We compute the degree of spin polarisation near the Fermi level and density of states near the Fermi level of 7 crystals of two elements with PBE, using SIESTA 5.4.2, and collect the results in the table below. We relax all crystal structures with PBEsol before these calculations.

<table>
<tr><th>crystal</th><th>structure</th><th>degree of spin polarisation (%)</th><th>DOS within 0.2 eV of the Fermi level (states/eV per atom)</th></tr>
<tr><td>FeGe2</td><td>I4/mcm</td><td>17.23</td><td>0.455</td></tr>
<tr><td>MnP</td><td>NiAs type</td><td>4.18</td><td>0.792</td></tr>
<tr><td>Co3Mo</td><td>Cu3Au type</td><td>5.34</td><td>0.804</td></tr>
<tr><td>Co3Ge2</td><td>P-6m2</td><td>33.40</td><td>0.917</td></tr>
<tr><td>FeSb</td><td>NiAs type</td><td>45.57</td><td>0.933</td></tr>
<tr><td>CoPd</td><td>P4/mmm</td><td>77.52</td><td>1.222</td></tr>
<tr><td>IrRu</td><td>Cmmm</td><td>23.21</td><td>1.477</td></tr>
</table>

A higher degree of spin polarisation near the Fermi level mostly goes with a higher density of states near the Fermi level in this set. One exception is FeSb: its degree of spin polarisation near the Fermi level is higher than that of IrRu (45.57 % against 23.21 %), yet its density of states near the Fermi level is lower (0.933 states/eV per atom against 1.477 states/eV per atom). Of all entries, CoPd shows the highest degree of spin polarisation near the Fermi level, at 77.52 %, while MnP shows the lowest degree of spin polarisation near the Fermi level, at 4.18 %.